Calculated data: electron affinity, ionisation energy and band gap of 6 films that contain nitrogen. Method: SCAN+rVV10. Program: VASP. The calculations use structures relaxed beforehand with HSE06.

```
crystal        crystal structure   film  electron affinity (eV)  ionisation energy (eV)  band gap (eV)
MgCN2(11-20)            P6_3/mmc  6.5 Å                   1.879                   5.741            3.9
ZrZnN2(11-20)               P3m1  9.8 Å                   2.024                   4.567            2.5
AlBN2(11-20)                 R3m  8.5 Å                   2.330                   5.250            2.9
Mg3BN3(110)               P4/mmm  4.4 Å                   3.038                   4.378            1.3
TaZn2N3(100)              Cmc2_1  4.9 Å                   3.248                   5.565            2.3
CdSiN2(010)               Pna2_1  6.7 Å                   4.059                   5.777            1.7
```

The electron affinity mostly runs against the band gap. A larger band gap tends to mean a smaller electron affinity. Compare AlBN2(11-20) with ZrZnN2(11-20). AlBN2(11-20) has the larger band gap (2.9 eV against 2.5 eV), but its electron affinity is larger (2.330 eV against 2.024 eV). The largest band gap is that of MgCN2(11-20), at 3.9 eV. The smallest band gap is that of Mg3BN3(110), at 1.3 eV.